Below are 14 crystals that contain nickel with their net spin moment per atom, band gap on the k-point mesh and formation energy. The values come from PBE+U calculations run in VASP 6.6.1. Gaps under 0.1 eV are given as zero.

| crystal | net moment per atom (μB) | gap on the k-point mesh (eV) | formation energy (eV/atom) |
|---|---|---|---|
| GdNiP (P6_3/mmc) | 2.425 | 0.0 | -1.19 |
| Li3Cr3NiO8 (R-3m) | 0.600 | 0.4 | -2.10 |
| Ga2Ni2O5 (P6_3/mmc) | 0.446 | 0.0 | -1.48 |
| Ni7SbO12 (Cm) | 0.351 | 0.0 | -0.98 |
| RbNa2NiF5 (P4/mbm) | 0.222 | 3.0 | -2.56 |
| Sr3V2NiO9 (P-3m1) | 0.133 | 1.5 | -2.70 |
| Co3Ni9O16 (P-4m2) | 0.107 | 0.0 | -1.16 |
| Mn5Ni3O12 (Im-3) | 0.050 | 0.2 | -1.57 |
| Na2NiBiF7 (Ima2) | 0.000 | 4.1 | -2.75 |
| RbZnNiF6 (Imma) | 0.000 | 1.5 | -2.45 |
| RbNiBiF6 (Imma) | 0.000 | 4.0 | -2.69 |
| RbVNiO4 (Pnma) | 0.000 | 3.1 | -2.01 |
| Sr3CaNi2O6 (Cm) | 0.000 | 2.5 | -2.36 |
| NiPt2P2O10 (P2_1/c) | 0.000 | 0.5 | -1.73 |

There is a broad trend in the table. A larger band gap on the k-point mesh tends to go with a smaller net spin moment per atom, though not in every case. Not every crystal fits. RbNa2NiF5 has the larger band gap on the k-point mesh (3.0 eV, against 0.5 eV for NiPt2P2O10) but the larger net spin moment per atom (0.222 μB, against 0.000 μB).